### Calculated density and volume per atom of crystals of space group Fm-3m

The table lists the density and volume per atom of 11 crystals of space group Fm-3m, calculated with PET-OMat-S in UPET. These results say nothing about whether every crystal listed can actually be made. Some of them exist only on paper.

| crystal | density (g/cm³) | volume per atom (Å³) |
|---|---|---|
| Cs3ScCl6 | 2.82 | 38.6 |
| Rb2ScAgBr6 | 3.95 | 33.8 |
| Na3YCl6 | 2.06 | 29.9 |
| K2ScAuCl6 | 3.11 | 28.4 |
| K2LiSbCl6 | 2.46 | 28.4 |
| K2AgSbF6 | 3.58 | 19.6 |
| K2InCoF6 | 3.73 | 16.3 |
| Ba2ScNbO6 | 5.84 | 14.5 |
| La2TiVO6 | 6.28 | 12.5 |
| Mn3Ga | 8.08 | 12.1 |
| Ni20Sn3B6 | 8.72 | 10.5 |

Cs3ScCl6 has the largest volume per atom in the table (38.6 Å³) and Ni20Sn3B6 the smallest (10.5 Å³). Where the volume per atom is larger, the density is mostly lower. The tendency does not hold for Rb2ScAgBr6 and K2ScAuCl6. Although Rb2ScAgBr6 has the larger volume per atom of the two (33.8 Å³, 28.4 Å³), its density of 3.95 g/cm³ is higher than the 3.11 g/cm³ of K2ScAuCl6. Although Rb2ScAgBr6 has the larger volume per atom, it is the denser of the two because its atoms are heavier on average: 80 u against 53 u for K2ScAuCl6. Likewise, Cs3ScCl6 and Na3YCl6 do not follow the pattern. Cs3ScCl6 has the larger volume per atom, 38.6 Å³ against 29.9 Å³. Its density, however, is higher than the one obtained for Na3YCl6: 2.82 g/cm³ compared with 2.06 g/cm³. Density is mass per volume, and here the mass decides it: an average of 66 u per atom in Cs3ScCl6 against 37 u in Na3YCl6. Hence Cs3ScCl6 is denser despite its larger volume per atom.